## Calculated minimum direct gap, effective electron mass and effective hole mass for single layers

For 10 single layers, the minimum direct gap, effective electron mass and effective hole mass were calculated at the GLLB-SC level using GPAW 26.7.0. The results are collected in the following table. These calculations start from structures relaxed with PBE.

```
crystal    minimum direct gap (eV)  electron mass (mₑ)  hole mass (mₑ)
In6Se5S                        2.7               0.220             4.3
YInS2Cl2                       5.0               0.666             1.3
YInSe2Cl2                      4.2               0.606             1.0
InGe2SbS5                      1.4               0.244             0.8
Mg2SnSe6S                      2.9               0.622             0.7
TeO2                           4.4               0.710             0.7
Mg2SiSe6S                      2.5               0.413             0.6
Ga2NCl                         3.4               0.301             0.5
InI                            3.5               0.251             0.4
In2NCl                         1.7               0.168             0.2
```

The minimum direct gap and the effective electron mass tend to rise together: where the minimum direct gap is larger, the effective electron mass is usually larger too. Compare InI and Mg2SnSe6S: the minimum direct gap is 3.5 eV for InI and 2.9 eV for Mg2SnSe6S, so InI has the larger minimum direct gap. Its effective electron mass, however, is smaller: 0.251 mₑ against 0.622 mₑ. The effective electron mass ranges from 0.168 mₑ for In2NCl to 0.710 mₑ for TeO2.